Here are the calculated distance to the site's neighbours, substitution energy and change in volume per atom for 11 cadmium-doped crystals, obtained with PET-OMat-S+D3(BJ) in UPET.

```
crystal,crystal structure,defect,mean distance to neighbours (Å),substitution energy (eV),change in volume (%)
SbBr3,R-3,"Cd-doped, cell of 32 atoms",2.79,-0.3,-1.0
Zn2Sn2SbAs3,C2,"Cd-doped, cell of 32 atoms",2.65,0.3,1.4
GaInSeS,R3m,"Cd-doped, cell of 28 atoms",2.63,0.7,-0.6
ZnCN2,I-42d,"Cd-doped, cell of 48 atoms",2.22,0.7,2.1
Zn4GeSnO8,F-43m,"Cd-doped, cell of 28 atoms",2.26,1.0,2.5
Al6GaP7,Cm,"Cd-doped, cell of 42 atoms",2.52,1.7,1.1
AlGaInN3,Imm2,"Cd-doped, cell of 30 atoms",2.22,1.8,0.4
SnS2,P6_3mc,"Cd-doped, cell of 54 atoms",2.66,1.9,-0.5
InAgO2,R-3m,"Cd-doped, cell of 28 atoms",2.30,2.2,0.4
Y4As2S3,P-6m2,"Cd-doped, cell of 27 atoms",2.69,4.1,-0.6
Al2InN3,P3m1,"Cd-doped, cell of 36 atoms",2.24,4.8,2.8
```

For the 3 crystals that contain nitrogen, the distance to the site's neighbours averages 2.23 Å. The remaining crystals average 2.56 Å. Crystals with a larger change in volume per atom mostly have a smaller distance to the site's neighbours, though not without exceptions. Not every pair follows the tendency. Cd-doped Zn2Sn2SbAs3 has a larger change in volume per atom than Cd-doped AlGaInN3 (1.4 % against 0.4 %), yet its distance to the site's neighbours of 2.65 Å is larger than the 2.22 Å of Cd-doped AlGaInN3. The defects are neutral, and their energies are for atoms exchanged with the pure elements.